The table lists the calculated surface energy, work function, density of states near the Fermi level and band gap of 6 films that contain selenium, obtained with PBE in GPAW 26.7.0.

| crystal | crystal structure | film | surface energy (J/m²) | work function (eV) | DOS within 0.2 eV of the Fermi level (states/eV per atom) | band gap (eV) |
|---|---|---|---|---|---|---|
| Pd2TeSe(11-20) | P-6m2 | 6.1 Å | 0.439 | 4.76 | 0.50 | 0.00 |
| TaNbSe8(100) | P422 | 6.0 Å | 0.051 | 4.47 | 0.47 | 0.00 |
| GaSe(10-10) | NiAs type | 13.0 Å | 0.302 | 4.82 | 0.36 | 0.00 |
| NiAsSe(001) | P2_13 | 11.8 Å | 0.466 | 4.84 | 0.50 | 0.00 |
| ZnNiSe2(11-20) | R-3m | 5.4 Å | 0.557 | 4.70 | 0.72 | 0.00 |
| PdSe2(111) | Pa-3 | 3.6 Å | 0.583 | 5.12 | 1.01 | 0.00 |

The surface energy ranges from 0.051 J/m² for TaNbSe8(100) to 0.583 J/m² for PdSe2(111). Where the density of states near the Fermi level is higher, the surface energy is mostly higher as well. TaNbSe8(100) runs against this tendency: its density of states near the Fermi level is higher than that of GaSe(10-10) (0.47 states/eV per atom vs. 0.36 states/eV per atom), but its surface energy is lower (0.051 J/m² vs. 0.302 J/m²).